This table shows the work function and density of states near the Fermi level of 15 films with (100) faces. None of the values is measured: all were calculated in VASP with PBEsol.

```
crystal,crystal structure,film,work function (eV),DOS within 0.2 eV of the Fermi level (states/eV per atom)
VNi2(100),Immm,3.7 Å,4.601,1.5
Co6Ir(100),C2/m,8.2 Å,4.792,1.1
YCo2Ge2(100),I4/mmm,5.9 Å,4.210,0.9
ZrTiSiGe(100),P2_1/m,9.7 Å,4.028,0.9
Zr5Ga9Cd6(100),–,"10 Å, Cd at the surface",4.194,0.6
ZrTa4C5(100),C2/m,4.6 Å,4.510,0.6
NaFe2Sb2(100),I4/mmm,5.2 Å,3.411,0.5
WO2(100),rutile,5.0 Å,6.274,0.5
NiPt2Te3(100),–,"8 Å, Te at the surface",4.793,0.5
BaNbMnAs2(100),I-4m2,4.0 Å,4.027,0.5
Ti2BC(100),P2_1/m,4.4 Å,3.259,0.5
LaPd2Sb2(100),P4/nmm,7.0 Å,4.145,0.5
PdSn(100),Pnma,9.1 Å,4.402,0.4
Ta2AlGa4Sn(100),–,"8 Å, Sn at the surface",4.362,0.4
Hf5Ge3Pb2Te5(100),–,"10 Å, Pb at the surface",4.244,0.3
```

Knowing the work function of a crystal here tells us little about its density of states near the Fermi level.